Table of Drude plasma energy, volume per atom and density for crystals that contain cobalt

Listed are 6 crystals that contain cobalt with their Drude plasma energy, volume per atom and density, as calculated with PBEsol in VASP.

\begin{tabular}{lrrr}
\hline
crystal & Drude plasma energy (eV) & volume per atom (Å³) & density (g/cm³) \\
\hline
FeCo2Ni (P3m1) & 5.603 & 10.5 & 9.2 \\
FeCo (R-3m) & 5.914 & 10.7 & 8.9 \\
Co2NiRu (P4/mmm) & 6.074 & 11.1 & 10.4 \\
Co2RhRu (P3m1) & 6.254 & 12.0 & 11.1 \\
CoRhRu2 (Pmm2) & 6.342 & 12.7 & 11.9 \\
HfCo (CsCl type) & 5.970 & 15.0 & 13.2 \\
\hline
\end{tabular}

HfCo has the largest volume per atom in the table, at 15.0 Å³, and FeCo2Ni the smallest, at 10.5 Å³. A higher density tends to go with a larger volume per atom.

FeCo2Ni departs from this: its density is higher than that of FeCo (9.2 g/cm³ against 8.9 g/cm³), yet its volume per atom is smaller (10.5 Å³ against 10.7 Å³). In g/cm³, density equals 1.6605 times the mean atomic mass in u divided by the volume per atom in Å³.